**Crystals that contain rubidium: mean nearest-neighbour distance and density**

I ran PET-MAD-S 1.6 calculations in UPET 0.3.1 for 9 crystals that contain rubidium, and the table collects the resulting mean nearest-neighbour distance and density. Unlike the other columns, the mean atomic mass does not depend on the calculations. It is given by the formula.

```
crystal,mean nearest-neighbour distance (Å),density (g/cm³),mean atomic mass (u)
Rb2NaAlF6 (Fm-3m),2.10,3.93,33.49
RbMgH3 (cubic perovskite),2.21,2.75,22.56
Rb2PbO3 (Cmc2_1),2.34,5.75,71.02
CsRbAgBiF6 (F-43m),2.47,5.35,64.92
Rb3NaH4 (C2),2.72,2.52,35.43
Rb2Zn3GeAs4 (C222),2.73,4.95,73.94
RbKY2Cd2As4 (Cm),2.89,5.04,82.69
RbHgBr3 (cubic perovskite),3.01,5.06,105.15
Cs2Rb2BrCl3 (P4mm),3.50,3.78,77.88
```

The mean nearest-neighbour distance is largest for Cs2Rb2BrCl3, with 3.50 Å, and smallest for Rb2NaAlF6, with 2.10 Å. In most cases, a crystal whose mean nearest-neighbour distance is larger also has a mean atomic mass that is higher. Rb3NaH4 goes against this. Its mean nearest-neighbour distance is larger than that of Rb2PbO3 (2.72 Å against 2.34 Å), yet its mean atomic mass is lower (35.43 u against 71.02 u). Rb3NaH4 and Rb2Zn3GeAs4 have nearly the same mean nearest-neighbour distance (2.72 Å and 2.73 Å), but their mean atomic masses differ clearly, at 35.43 u and 73.94 u.